The following table gives the volume per atom, density and formation energy of 8 crystals of space group I4/mmm, as calculated in SevenNet with SevenNet-l3i5. The mean atomic mass is taken from the formula of each crystal and was not calculated.

```
crystal     volume per atom (Å³)  mean atomic mass (u)  density (g/cm³)  formation energy (eV/atom)
AuPd                        16.7                151.69            15.06                       -0.09
Eu3In2O5F2                  15.9                 66.96             6.99                       -2.44
TaAl3                       16.0                 65.47             6.82                       -0.35
FeNi3                       11.0                 57.98             8.79                       -0.08
CaFe2As2                    16.7                 60.32             6.00                       -0.57
Mg2ScPO2                    13.7                 26.09             3.16                       -2.12
Sr2AgO4                     15.2                 49.59             5.43                       -1.56
Sr2TiO4                     14.0                 41.01             4.87                       -3.05
```

In most cases, a higher mean atomic mass goes together with a larger volume per atom. One exception: Eu3In2O5F2 has a higher mean atomic mass than CaFe2As2 (66.96 u against 60.32 u), while the volume per atom of Eu3In2O5F2 is smaller (15.9 Å³ against 16.7 Å³).